## Table of density of states near the Fermi level and formation energy for crystals of four elements

We calculated the density of states near the Fermi level and formation energy of 12 crystals of four elements with r2SCAN in the unnamed plane-wave code. The results are collected in the table below.

| crystal | structure | DOS within 0.2 eV of the Fermi level (states/eV per atom) | formation energy (eV/atom) |
|---|---|---|---|
| ZrTa2CrW2 | C2/m | 0.5 | 0.2053 |
| In2CdGeO6 | P-6m2 | 0.1 | -1.4866 |
| LaMg2TaO6 | P4/mmm | 0.2 | -2.0943 |
| Ta2NbVC2 | P3m1 | 0.3 | -0.6258 |
| TaWMo2P4 | Pmm2 | 0.4 | -0.6998 |
| Nb2PtIrMo4 | Pm | 1.0 | -0.2349 |
| Zr2HfTiN4 | I-4m2 | 0.4 | -1.8944 |
| Fe2SnPbO6 | P4/mmm | 0.3 | -1.2616 |
| InAuPd2Sn | P3m1 | 0.4 | -0.4132 |
| Sr2ZrNbO6 | P4/mmm | 0.2 | -3.2973 |
| BaNaTa2O6 | P4/mmm | 0.2 | -3.0230 |
| Cs2HgPBr6 | P4/mmm | 0.1 | -1.1483 |

ZrTa2CrW2 has the highest formation energy, 0.2053 eV/atom. Sr2ZrNbO6 has the lowest, -3.2973 eV/atom. The table shows a tendency for the density of states near the Fermi level to increase with the formation energy. Some crystals do not fit this tendency. The tendency does not hold for Cs2HgPBr6 and Zr2HfTiN4. For Cs2HgPBr6, the formation energy is -1.1483 eV/atom and the density of states near the Fermi level is 0.1 states/eV per atom. For Zr2HfTiN4, they are -1.8944 eV/atom and 0.4 states/eV per atom. So Cs2HgPBr6 has the higher formation energy but the lower density of states near the Fermi level. The mean formation energy is -2.2326 eV/atom for the 5 crystals that contain oxygen and -0.6873 eV/atom for the crystals that do not.